### Fermi velocity and maximum zone-centre phonon frequency without LO shift of crystals that contain aluminium

Below are 8 crystals that contain aluminium with their Fermi velocity and maximum zone-centre phonon frequency without LO shift. Each value was calculated in VASP 6.6.1 with vdW-DF-cx.

| crystal | mean Fermi velocity (×10⁵ m/s) | max. phonon at Γ, no LO shift (cm⁻¹) |
|---|---|---|
| AlGaIr2 (P4/mmm) | 3.39 | 370.0 |
| AlFe (CsCl type) | 3.18 | 356.6 |
| MnAl (CsCl type) | 2.64 | 344.1 |
| AlCo (CsCl type) | 3.18 | 338.5 |
| AlGaRu2 (P4/mmm) | 4.49 | 327.2 |
| AlRu (CsCl type) | 5.64 | 320.9 |
| AlGaNi2 (Heusler) | 7.30 | 309.6 |
| AlNi (CsCl type) | 7.10 | 299.9 |

Crystals with a higher maximum zone-centre phonon frequency without LO shift mostly have a lower Fermi velocity. There are exceptions. Compare AlGaIr2 and MnAl. AlGaIr2 has the higher maximum zone-centre phonon frequency without LO shift, 370.0 cm⁻¹ against 344.1 cm⁻¹. But its Fermi velocity is higher, 3.39 ×10⁵ m/s against 2.64 ×10⁵ m/s.